For 8 films with (001) faces that contain silicon, minimum direct gap and ionisation energy were calculated with HSE06 using VASP. The results are given below. Structural relaxation was performed separately, with PBEsol.

```json
[
  {"crystal": "SiO2(001)", "crystal structure": "P4_12_12", "film": "7.0 Å", "minimum direct gap (eV)": 5.3, "ionisation energy (eV)": 9.29},
  {"crystal": "SiGeO4(001)", "crystal structure": "P-42_1m", "film": "16.7 Å", "minimum direct gap (eV)": 2.8, "ionisation energy (eV)": 7.68},
  {"crystal": "Si3Ge2(001)", "crystal structure": "C2/m", "film": "10.6 Å, H-capped", "minimum direct gap (eV)": 2.0, "ionisation energy (eV)": 5.29},
  {"crystal": "Si(001)", "crystal structure": "diamond", "film": "12.2 Å, H-capped", "minimum direct gap (eV)": 1.8, "ionisation energy (eV)": 5.38},
  {"crystal": "SiGe2H(001)", "crystal structure": "–", "film": "10 Å, H-capped, H at the surface", "minimum direct gap (eV)": 1.7, "ionisation energy (eV)": 4.96},
  {"crystal": "SiGeSn(001)", "crystal structure": "C2/m", "film": "10.6 Å, H-capped", "minimum direct gap (eV)": 1.6, "ionisation energy (eV)": 5.03},
  {"crystal": "SiSn(001)", "crystal structure": "Pmma", "film": "18.1 Å, H-capped", "minimum direct gap (eV)": 0.6, "ionisation energy (eV)": 4.46},
  {"crystal": "CaMgSi(001)", "crystal structure": "Pnma", "film": "8.2 Å", "minimum direct gap (eV)": 0.5, "ionisation energy (eV)": 2.76}
]
```

The largest value of minimum direct gap is found for SiO2(001), the smallest for CaMgSi(001). The two values are 5.3 eV and 0.5 eV. On the whole, ionisation energy follows minimum direct gap. Entries with a larger minimum direct gap mostly show a higher ionisation energy. Compare Si3Ge2(001) (minimum direct gap 2.0 eV, ionisation energy 5.29 eV) with Si(001) (minimum direct gap 1.8 eV, ionisation energy 5.38 eV). Here the crystal with the larger minimum direct gap has the lower ionisation energy.